For 12 crystals of space group P6_3/mmc, minimum direct gaps were calculated with HSE06@PBE in GPAW and are tabulated below. Structures were relaxed beforehand with PBEsol. Mean atomic masses are taken from the formulas rather than computed.

```json
[
  {"crystal": "BaIn2P2", "mean atomic mass (u)": 85.78, "minimum direct gap (eV)": 0.744},
  {"crystal": "LiInC", "mean atomic mass (u)": 44.59, "minimum direct gap (eV)": 0.901},
  {"crystal": "SrAgP", "mean atomic mass (u)": 75.49, "minimum direct gap (eV)": 1.071},
  {"crystal": "BaLiSb", "mean atomic mass (u)": 88.68, "minimum direct gap (eV)": 1.372},
  {"crystal": "LiBC", "mean atomic mass (u)": 9.92, "minimum direct gap (eV)": 1.950},
  {"crystal": "LiGaC", "mean atomic mass (u)": 29.56, "minimum direct gap (eV)": 2.485},
  {"crystal": "InAgO2", "mean atomic mass (u)": 63.67, "minimum direct gap (eV)": 2.539},
  {"crystal": "KLiS2", "mean atomic mass (u)": 27.54, "minimum direct gap (eV)": 2.932},
  {"crystal": "LiAlC", "mean atomic mass (u)": 15.31, "minimum direct gap (eV)": 3.074},
  {"crystal": "CaTe", "mean atomic mass (u)": 83.84, "minimum direct gap (eV)": 3.143},
  {"crystal": "YAuO2", "mean atomic mass (u)": 79.47, "minimum direct gap (eV)": 3.407},
  {"crystal": "GaAgO2", "mean atomic mass (u)": 52.40, "minimum direct gap (eV)": 3.519}
]
```

Across the table, the mean atomic mass gives little indication of the minimum direct gap. Crystals that contain oxygen (3 in total) average 3.155 eV in minimum direct gap, the others 1.964 eV. Among these crystals, GaAgO2 shows the largest minimum direct gap and BaIn2P2 the smallest, with 3.519 eV and 0.744 eV.